Calculated maximum atomic spin moment and gap between filled and empty levels of point defects in crystals that contain sodium

The table below lists the maximum atomic spin moment and gap between filled and empty levels of 6 point defects in crystals that contain sodium, as calculated with rSCAN in VASP 6.6.1. Before these calculations, the structures were relaxed with r2SCAN.

```
crystal	crystal structure	defect	max. spin moment of an atom (μB)	gap between filled and empty levels (eV)
Na3CaYSe4	P-43m	Ca-on-Y antisite, cell of 36 atoms	0.085	0.00
Na3BrCl2	I4/mmm	Cl vacancy, cell of 29 atoms	0.016	0.49
NaHO	P2_1/m	H vacancy, cell of 23 atoms	0.721	1.31
Na3LiAl4O8	C2	Al vacancy (site 1 of 3), cell of 31 atoms	0.619	0.19
KNa4Cl5	R-3m	Cl vacancy (site 1 of 3), cell of 29 atoms	0.018	0.39
Na2PdC2	P-3m1	Rh-doped, cell of 30 atoms	0.674	0.00
```

Knowing the gap between filled and empty levels of a crystal in this table tells us little about its maximum atomic spin moment.